Films with (001) faces and their surface energy and mean nearest-neighbour distance

Below, 7 films with (001) faces are listed together with their surface energy and mean nearest-neighbour distance. All values were computed in UPET 0.3.1 with PET-MAD-S 1.6.

```
crystal	crystal structure	film	surface energy (J/m²)	mean nearest-neighbour distance (Å)
RbBr(001)	rock salt	13.6 Å	0.128	3.428
Ta2NbSi6(001)	C222	6.6 Å	2.372	2.561
Sr2CuO3(001)	Immm	18.8 Å	0.643	2.134
HfTa2Si6(001)	C222	13.3 Å	2.285	2.577
LaS(001)	rock salt	8.7 Å	0.601	2.874
HfTi2N3(001)	Immm	9.3 Å	3.021	2.087
WMo2(001)	Fmmm	13.4 Å	2.976	2.678
```

The largest mean nearest-neighbour distance in the table belongs to RbBr(001) (3.428 Å), the smallest mean nearest-neighbour distance to HfTi2N3(001) (2.087 Å). Mean nearest-neighbour distance and surface energy are negatively correlated in this set: crystals whose mean nearest-neighbour distance is larger mostly have a lower surface energy. One exception concerns WMo2(001) and Sr2CuO3(001). The mean nearest-neighbour distance is larger for WMo2(001) (2.678 Å) than for Sr2CuO3(001) (2.134 Å), whereas the surface energy is higher for WMo2(001) (2.976 J/m²) than for Sr2CuO3(001) (0.643 J/m²).